Here are maximum atomic spin moment and density of states near the Fermi level for 12 point defects in crystals that contain selenium. The calculations used LDA and were carried out in CP2K. The input structures had been relaxed with PBE+D3(BJ).

| crystal | crystal structure | defect | max. spin moment of an atom (μB) | DOS within 0.4 eV of the Fermi level (states/eV per atom) |
|---|---|---|---|---|
| V2TeSeS2 | P3m1 | 25% In | 0.743 | 0.73 |
| Sc2CuSeS3 | P-6m2 | As-doped, cell of 28 atoms | 0.000 | 0.46 |
| VSeS | P3m1 | 8.33% Br | 0.792 | 0.61 |
| V2Te3Se | P3m1 | Te vacancy (site 3 of 3), cell of 23 atoms | 1.032 | 0.68 |
| VBiSe4 | P-6m2 | Pb-doped, cell of 24 atoms | 1.129 | 0.64 |
| ScVSe2S2 | P3m1 | S-on-Se antisite (next to 3 Sc), cell of 24 atoms | 1.017 | 0.57 |
| VMoSe2S2 | P-6m2 | H interstitial, cell of 25 atoms | 0.000 | 0.33 |
| Ti2VSe2S4 | P3m1 | Sb-doped, cell of 36 atoms | 1.186 | 0.48 |
| VSe2 | CdI2 type | As-doped, cell of 27 atoms | 0.067 | 0.69 |
| ScVTe2Se2 | P-6m2 | Sb-doped, cell of 24 atoms | 0.000 | 0.74 |
| VMoSe4 | P-6m2 | Bi-doped, cell of 24 atoms | 0.000 | 0.67 |
| VMoSeS3 | P3m1 | Se vacancy, cell of 23 atoms | 0.000 | 0.49 |

The density of states near the Fermi level ranges from 0.33 states/eV per atom for the H interstitial in VMoSe2S2 to 0.74 states/eV per atom for Sb-doped ScVTe2Se2. Knowing the maximum atomic spin moment of a crystal here says little about its density of states near the Fermi level.